### A comparison of crystals of four elements by minimum direct gap, mean nearest-neighbour distance and effective electron mass

My calculations with PBEsol in the unnamed code gave the minimum direct gap, mean nearest-neighbour distance and effective electron mass of the 13 crystals of four elements shown in the table.

| crystal | minimum direct gap (eV) | mean nearest-neighbour distance (Å) | electron mass (mₑ) |
|---|---|---|---|
| KSi2BO6 (P2_12_12_1) | 5.45 | 1.652 | 0.52 |
| Si2GeSnO8 (P3m1) | 2.61 | 1.669 | 0.56 |
| YAl2BO6 (R32) | 3.60 | 1.691 | 0.46 |
| Al2InB2N5 (R3m) | 0.97 | 1.715 | 0.47 |
| HfSiGe2O8 (Pm) | 1.81 | 1.870 | 0.40 |
| HfSiSn2O8 (P2) | 2.48 | 1.899 | 0.32 |
| Sr2NbBiO6 (Amm2) | 3.38 | 2.023 | 1.68 |
| MgZnCd2O4 (Amm2) | 0.37 | 2.029 | 0.10 |
| AlGa2AsN2 (C222_1) | 0.90 | 2.033 | 0.11 |
| LaTiNO2 (Pmma) | 0.74 | 2.070 | 0.44 |
| BaCaHf2O6 (Pm) | 3.72 | 2.145 | 0.56 |
| Ba2CaHf3O9 (P-3m1) | 3.72 | 2.230 | 0.47 |
| YSc2InN4 (P2/m) | 0.70 | 2.272 | 0.27 |

- In general I found that a larger effective electron mass goes together with a larger minimum direct gap, but not in every case.
- An example that breaks the pattern is Si2GeSnO8 compared with Ba2CaHf3O9. Its effective electron mass (0.56 mₑ) is larger than that of Ba2CaHf3O9 (0.47 mₑ), and still its minimum direct gap (2.61 eV) is smaller than the 3.72 eV of Ba2CaHf3O9.
- The comparison of Sr2NbBiO6 with KSi2BO6 breaks the tendency too: Sr2NbBiO6 has a larger effective electron mass, 1.68 mₑ rather than 0.52 mₑ, but a minimum direct gap that is smaller, 3.38 eV rather than 5.45 eV.
- At the top of the range for effective electron mass is Sr2NbBiO6 with 1.68 mₑ, and at the bottom is MgZnCd2O4 with 0.10 mₑ.